## Mean nearest-neighbour distance and density of states near the Fermi level for a set of films that contain lutetium

The mean nearest-neighbour distance and density of states near the Fermi level listed here for 8 films that contain lutetium are calculated values (PBE, CP2K 2026.2).

| crystal | crystal structure | film | mean nearest-neighbour distance (Å) | DOS within 0.2 eV of the Fermi level (states/eV per atom) |
|---|---|---|---|---|
| LuTiN2(110) | P4/mmm | 8.9 Å | 2.156 | 0.24 |
| LuYC(11-20) | – | 7 Å, Lu at the surface | 2.277 | 0.79 |
| LuSi2(11-20) | P6/mmm | 10.2 Å | 2.544 | 0.34 |
| LuAlNiRe(110) | F-43m | 6.7 Å | 2.631 | 1.01 |
| LuTi2Ge2Sb(100) | – | 7 Å, Lu at the surface | 2.683 | 0.80 |
| Lu2Hf3Ge10(001) | – | 9 Å, Lu at the surface | 2.705 | 0.50 |
| LaLu2Se3(001) | – | 9 Å, Lu at the surface | 2.874 | 0.43 |
| LuTe(11-20) | NiAs type | 10.0 Å | 2.952 | 0.63 |

Of all entries, LuAlNiRe(110) reaches the highest density of states near the Fermi level, 1.01 states/eV per atom, while LuTiN2(110) has the lowest density of states near the Fermi level, 0.24 states/eV per atom. The table shows no clear relation between density of states near the Fermi level and mean nearest-neighbour distance.